# Calculated mean nearest-neighbour distance and formation energy for crystals of space group Imm2 that contain tin

Listed below are 11 crystals of space group Imm2 that contain tin with their mean nearest-neighbour distance and formation energy, all calculated in SIESTA with PBEsol.

| crystal | mean nearest-neighbour distance (Å) | formation energy (eV/atom) |
|---|---|---|
| WSnTe2S2 | 2.570 | −0.2804 |
| MoSnTe2S2 | 2.564 | −0.3375 |
| Ge3Sn4C3 | 2.223 | 0.6796 |
| ReSnTe2S2 | 2.536 | −0.2472 |
| Cd2SnTeSe2 | 2.881 | −0.4143 |
| Si3Ge3Sn4 | 2.550 | 0.1072 |
| ZnCdSnO3 | 2.121 | −1.1148 |
| Zn2SnTeSe2 | 2.752 | −0.3166 |
| HfTi2Ni3Sn3 | 2.541 | −0.5842 |
| Ge9Sn | 2.495 | 0.0169 |
| SnPb2TeSe2 | 3.053 | −0.4800 |

The highest formation energy is found for Ge3Sn4C3 and the lowest for ZnCdSnO3, with 0.6796 eV/atom and −1.1148 eV/atom. Across these crystals, the formation energy gives no clear guide to the mean nearest-neighbour distance. Averaged over the 3 crystals that contain germanium, the formation energy is 0.2679 eV/atom, against −0.4719 eV/atom for the rest.